Below are the calculated Poisson's ratio and density of 7 crystals that contain antimony. The calculations used PBEsol as implemented in the unnamed code.

| crystal | structure | Poisson's ratio | density (g/cm³) |
|---|---|---|---|
| AlB2SbP2 | P3m1 | 0.22 | 3.876 |
| KGeSb | P6_3mc | 0.24 | 4.115 |
| KSnSb | P6_3mc | 0.25 | 4.324 |
| Ga3In3SbAs5 | Cm | 0.28 | 5.513 |
| Ga3In5Sb8 | I-4m2 | 0.29 | 5.640 |
| GaIn2SbAs2 | I-4m2 | 0.29 | 5.590 |
| BaNa2CdSb2 | Pmc2_1 | 0.30 | 4.910 |

There is a general tendency for a higher density to go with a higher Poisson's ratio. A departure from this pattern is seen for Ga3In5Sb8 and BaNa2CdSb2. Their densities are 5.640 g/cm³ and 4.910 g/cm³, so Ga3In5Sb8 has the higher density, but the Poisson's ratios are 0.29 and 0.30, so the Poisson's ratio of Ga3In5Sb8 is lower. Of the crystals in the table, 3 contain indium. Their mean density is 5.581 g/cm³, against 4.306 g/cm³ for the others.